For 7 crystals that contain titanium, the band gaps were calculated with PBE0 using PySCF. The results are collected in the following table. The geometries were taken from an earlier relaxation carried out with PBE. Unlike the other columns, the mean atomic mass is derived from the formula alone and was not calculated.

```
crystal         structure  band gap (eV)  mean atomic mass (u)
TiGeO4              F-43m            6.6                    31
TiPtSi       half-Heusler            2.4                    90
BaTiO3               P4mm            4.0                    47
PbTiO3   cubic perovskite            3.4                    61
BaTiO3   cubic perovskite            3.7                    47
TiO2                Fd-3m            5.4                    27
TiGeO4               Cmmm            3.4                    31
```

The largest band gap in the table belongs to TiGeO4 (F-43m) (6.6 eV), the smallest to TiPtSi (2.4 eV). In general, the mean atomic mass is lower where the band gap is larger, with some exceptions. Not every pair follows the trend, however. BaTiO3 (P4mm) has a larger band gap than TiGeO4 (Cmmm), with 4.0 eV compared with 3.4 eV, but its mean atomic mass of 47 u is higher than the 31 u of TiGeO4 (Cmmm).